Calculated maximum gap near the Fermi level and defect formation energy of point defects in crystals that contain germanium

For 7 point defects in crystals that contain germanium, we calculated maximum gap near the Fermi level and defect formation energy with PBE in CP2K. The results are in the table.

| crystal | crystal structure | defect | max. gap near the Fermi level (eV) | defect formation energy (eV) |
|---|---|---|---|---|
| HfGeO4 | I4_1/a | Ge-on-Hf antisite, cell of 24 atoms | 1.7 | 8.50 |
| Si3Ge5 | P3m1 | Ge-on-Si antisite (site 1 of 3), cell of 32 atoms | 0.2 | 0.07 |
| Si6GeC5 | P31m | Si-on-C antisite (site 1 of 2), cell of 36 atoms | 0.9 | 3.07 |
| Si2Ge | C2/m | H interstitial, cell of 37 atoms | 0.3 | 1.37 |
| SiGe4SnN8 | Pm | H interstitial, cell of 29 atoms | 1.3 | 0.98 |
| Si10GeSn | Cm | Li interstitial, cell of 25 atoms | 0.4 | 0.42 |
| Ge2Sn4Te5Se | P3m1 | Sn vacancy (site 4 of 4), cell of 35 atoms | 0.4 | 0.85 |

Crystals with a higher defect formation energy mostly have a larger maximum gap near the Fermi level as well. The trend fails for the H interstitial in Si2Ge and the Li interstitial in Si10GeSn. The H interstitial in Si2Ge has the higher defect formation energy of the two, 1.37 eV against 0.42 eV. Still, its maximum gap near the Fermi level is smaller, at 0.3 eV against 0.4 eV. Defect energies are for neutral defects, with atoms exchanged with the pure elements.